## Table of crystals that contain copper with their computed minimum optical phonon frequency, Debye temperature and elastic constant C44

The table below lists 9 crystals that contain copper with their minimum optical phonon frequency, Debye temperature and elastic constant C44. All of these values come from MACE-MPA-0 calculations run in MACE 0.3.16.

```
crystal            min. optical phonon at Γ (cm⁻¹)  elastic Debye temperature (K)  C44 (GPa)
CuRu3 (P-6m2)                                  105                            462       96.9
Al7Co4Cu3 (P3m1)                                34                            430       55.0
NiCu2Ru (I4/mmm)                               147                            371      106.5
NiCuIr2 (I4/mmm)                               106                            347      141.8
TiCuRuW (P4mm)                                 118                            338       86.1
Al4CuAg (I422)                                  96                            308       19.7
Cu5Ag (P4/mmm)                                  75                            304       69.3
Cu3Pd3Sn2 (P-6m2)                               55                            264       37.4
CdCu5O6 (P3m1)                                  26                            230       12.1
```

Roughly speaking, the crystals that have the higher elastic constant C44 are also the ones with the higher minimum optical phonon frequency, though there are exceptions. Al7Co4Cu3 and Al4CuAg go against the trend. Al7Co4Cu3 has the higher elastic constant C44 of the two (55.0 GPa versus 19.7 GPa), but its minimum optical phonon frequency of 34 cm⁻¹ is lower than the 96 cm⁻¹ we get for Al4CuAg. Group the crystals into those that contain ruthenium, 3 of them, and the others. The mean minimum optical phonon frequency is 123 cm⁻¹ for the first group and 65 cm⁻¹ for the second. Of all the crystals here, NiCu2Ru has the highest minimum optical phonon frequency, at 147 cm⁻¹, and CdCu5O6 has the lowest, at 26 cm⁻¹.